Calculations with PET-MAD-S 1.6 in UPET 0.3.1 have now been completed for 18 point defects in crystals that contain germanium, and the table presents the resulting change in volume per atom and distance to the site's neighbours.

```
crystal    crystal structure                                                                defect  change in volume (%)  mean distance to neighbours (Å)
Ca2Pd3Ge                R-3m                                                                25% Zr                  -2.6                           3.1584
GeSb2Te4                R-3m                                            Si-doped, cell of 28 atoms                  -1.3                           2.9263
SiGeSn2                P-4m2                                                              12.5% Sb                   1.6                           2.8418
Mo5Ge3                I4/mcm                                                              16.7% In                   3.6                           2.7458
SiGe5Sn4                Imm2                                                              12.5% Sb                   0.8                           2.6613
Si7Ge3                    Cm                                            Bi-doped, cell of 30 atoms                   2.3                           2.6368
Si9Ge                    I-4                                            Bi-doped, cell of 40 atoms                   1.5                           2.6316
SiGe3                    R3m                                            Sb-doped, cell of 28 atoms                   2.1                           2.6294
Si7Ge                   Amm2                                            Bi-doped, cell of 32 atoms                   2.0                           2.6199
SiGe2Pb                 Pmm2                                                                 25% P                   0.6                           2.6124
Si5GeSn2                P3m1                                            In-doped, cell of 32 atoms                   1.5                           2.5612
Si2Ge5Sn3                R3m                                                                20% As                   1.6                           2.5156
Si3Ge5                  P3m1                                                                20% Ga                   0.3                           2.4517
Si3Ge                     P3                                            As-doped, cell of 36 atoms                   0.0                           2.4510
Si3Ge2C                I-4m2                                                              16.7% Al                   1.0                           2.3859
SiGe                   P-3m1  Ga-doped, −1.2% biaxial strain in the (0001) plane, cell of 32 atoms                   0.3                           2.3854
SiGe2Sn                  R3m                                                                 25% B                  -5.2                           2.2117
Ge3N4                  I-43d                                                              16.7% In                   7.5                           2.0451
```

The values of change in volume per atom are bounded by those of Ge3N4 with 16.7% In and SiGe2Sn with 25% B, at 7.5 % and -5.2 % respectively. For these crystals, distance to the site's neighbours and change in volume per atom appear to vary independently of each other.